## The volume per atom, density, formation energy and minimum direct gap of crystals that contain barium

The table lists the volume per atom, density, formation energy and minimum direct gap of 8 crystals that contain barium. The values were calculated with PBE in VASP.

```
crystal     structure  volume per atom (Å³)  density (g/cm³)  formation energy (eV/atom)  minimum direct gap (eV)
Ba2CaTi3O9       Amm2                12.969              5.1                     −3.0922                    2.692
BaSc2Si2         P4mm                33.736              2.8                     −0.3518                    0.725
BaCaO2         P4/mmm                18.707              4.6                     −2.5251                    2.173
BaBe3O4         P-62c                11.101              4.3                     −2.7143                    4.352
Ba4CaO5        I4/mmm                20.832              5.3                     −2.5101                    2.220
BaMgI2F2           Cm                28.660              4.4                     −2.5646                    2.710
Ba2NCl           R-3m                28.700              4.7                     −1.3131                    1.118
BaLa3Sb3S       P-6m2                40.092              4.9                     −1.2377                    1.097
```

The formation energy and the minimum direct gap tend to move in opposite directions. A higher formation energy usually goes with a smaller minimum direct gap. BaBe3O4 goes against this tendency when set beside Ba2CaTi3O9. Its formation energy is higher (−2.7143 eV/atom against −3.0922 eV/atom). Its minimum direct gap is larger (4.352 eV against 2.692 eV).